Crystals that contain sulfur compared by minimum direct gaps

The table lists the minimum direct gaps of 14 crystals that contain sulfur, calculated with PBEsol in GPAW. A relaxation with PBE+D3(BJ) precedes these calculations and supplies the structures. The calculations do not produce the mean atomic mass. It follows from the formula.

| crystal | structure | minimum direct gap (eV) | mean atomic mass (u) |
|---|---|---|---|
| WTeS | R3m | 1.65 | 114.5 |
| W4Se7S | Cm | 1.17 | 110.0 |
| HfSeS | P3m1 | 1.45 | 96.5 |
| W2MoSe3S3 | Cm | 1.52 | 88.5 |
| BiSbS3 | R3m | 0.29 | 85.4 |
| MoTeS | R3m | 1.50 | 85.2 |
| WMoSe2S2 | Cm | 1.40 | 83.6 |
| HfS2 | CdI2 type | 1.70 | 80.9 |
| WMoSeS3 | Cm | 1.48 | 75.8 |
| HfS3 | P2_1/m | 1.03 | 68.7 |
| ZrHfS4 | P2/m | 0.82 | 66.3 |
| RuS2 | Pa-3 | 0.81 | 55.1 |
| ZrS2 | CdI2 type | 1.34 | 51.8 |
| Al2SeS | R3m | 2.35 | 41.2 |

The smallest minimum direct gap belongs to BiSbS3 (0.29 eV), the largest minimum direct gap to Al2SeS (2.35 eV). In this table, the minimum direct gap and the mean atomic mass show no clear relation.